# Table of formation energy and mean nearest-neighbour distance for crystals that contain arsenic

For 19 crystals that contain arsenic we computed the formation energy and mean nearest-neighbour distance at the PBE level in VASP 6.6.1. The results are given in the following table.

```
crystal,structure,formation energy (eV/atom),mean nearest-neighbour distance (Å)
Al2Ga3In3As8,P3m1,-0.31,2.53
Ba3Cu2As4,C2/m,-0.72,2.76
Bi4As,I4/mmm,0.18,3.22
K4Ag2SbAs,Amm2,-0.41,3.05
AlGa2InAs4,Cm,-0.33,2.50
AlSbAsP,P3m1,-0.04,2.50
Al2SbAs,Pmn2_1,-0.30,2.53
Ga7InAs3P5,Cm,-0.36,2.41
BaLa3As3S,P-6m2,-1.43,2.98
Al4SbAs3,Cm,-0.38,2.50
Al2B2AsN3,Amm2,-0.31,1.64
NbAs2,Pa-3,0.16,2.60
AlGa2In9As12,Cm,-0.26,2.60
GaSb2As2P,I-4m2,0.17,2.62
In4As3P,Cm,-0.23,2.63
Ag2As2Se3S3,Cm,0.00,2.39
Ga5AsP2N2,Cm,-0.25,2.12
Al3Ga5As8,Cm,-0.40,2.48
Ga3As2P,Cm,-0.36,2.43
```

For the mean nearest-neighbour distance, the range runs from 1.64 Å for Al2B2AsN3 up to 3.22 Å for Bi4As. Comparing the formation energy with the mean nearest-neighbour distance across the table shows no clear pattern.